# Calculated basal-plane Drude plasma energy, basal-plane product of resistivity and mean free path and formation energy of crystals of space group P4/mmm

Values: basal-plane Drude plasma energy, basal-plane product of resistivity and mean free path and formation energy of 7 crystals of space group P4/mmm, obtained from LDA calculations run in VASP. Unlike the other columns, the mean atomic mass is fixed by the formula.

| crystal | basal-plane Drude plasma energy (eV) | mean atomic mass (u) | basal-plane product of resistivity and mean free path (×10⁻¹⁶ Ω m²) | formation energy (eV/atom) |
|---|---|---|---|---|
| NiMo | 7.7 | 77.3 | 4.60 | −0.02 |
| CuW | 8.6 | 123.7 | 4.94 | 0.35 |
| TiAl2Ni | 4.4 | 40.1 | 11.24 | −0.59 |
| CoW | 7.0 | 121.4 | 7.05 | −0.03 |
| RhW | 7.6 | 143.4 | 7.12 | −0.19 |
| TiCu | 7.1 | 55.7 | 4.54 | −0.07 |
| IrW | 7.8 | 188.0 | 7.17 | −0.30 |

In most pairs of crystals, the one with the higher mean atomic mass also has the higher basal-plane Drude plasma energy. Compare CoW and NiMo: the mean atomic mass is 121.4 u against 77.3 u, so higher for CoW, but the basal-plane Drude plasma energy of CoW, 7.0 eV, is lower than the 7.7 eV of NiMo. The basal-plane Drude plasma energy is highest for CuW, at 8.6 eV, and lowest for TiAl2Ni, at 4.4 eV.